### Films with (101) faces: calculated work function and mean nearest-neighbour distance

For 7 films with (101) faces, the work function and mean nearest-neighbour distance were calculated with PBE using Quantum ESPRESSO, and the values are given below.

| crystal | crystal structure | film | work function (eV) | mean nearest-neighbour distance (Å) |
|---|---|---|---|---|
| HfNbO4(101) | P4/mmm | 8.7 Å | 3.92 | 2.134 |
| BaRu2As2(101) | I4/mmm | 7.9 Å | 4.12 | 2.621 |
| Co2NiSi6(101) | I4/mmm | 7.4 Å | 4.91 | 2.305 |
| Ni2B(101) | I4/mcm | 6.5 Å | 4.85 | 2.021 |
| VMo2N3(101) | – | 8 Å, V at the surface | 4.19 | 1.924 |
| NiRu(101) | P4/mmm | 10.6 Å | 5.09 | 2.526 |
| AgAu(101) | P4/mmm | 14.4 Å | 4.85 | 2.906 |

For NiRu(101) a work function of 5.09 eV was obtained, the largest in the set, and for HfNbO4(101) one of 3.92 eV, the smallest. The work function does not follow the mean nearest-neighbour distance in any clear way here.